The density and density of states near the Fermi level listed here for 8 crystals of space group Cm are calculated values (PBEsol, VASP).

| crystal | density (g/cm³) | DOS within 0.2 eV of the Fermi level (states/eV per atom) |
|---|---|---|
| HfTa2NbC4 | 12.582 | 0.30 |
| Ta3VN5 | 11.540 | 0.30 |
| W3Si4Ge2 | 10.756 | 0.12 |
| TaW2Si4Ge2 | 10.475 | 0.28 |
| V4AlPd2Bi | 9.021 | 1.00 |
| GaGeSn2 | 7.040 | 0.43 |
| Nb2MoSi5Ge | 6.374 | 0.27 |
| AlInB2Sb4 | 5.513 | 0.14 |

No crystal in the table exceeds HfTa2NbC4 in density (12.582 g/cm³), and none falls below AlInB2Sb4 (5.513 g/cm³). The table shows no clear relation between density and density of states near the Fermi level. The 3 crystals that contain tantalum have a mean density of 11.532 g/cm³, the others one of 7.741 g/cm³.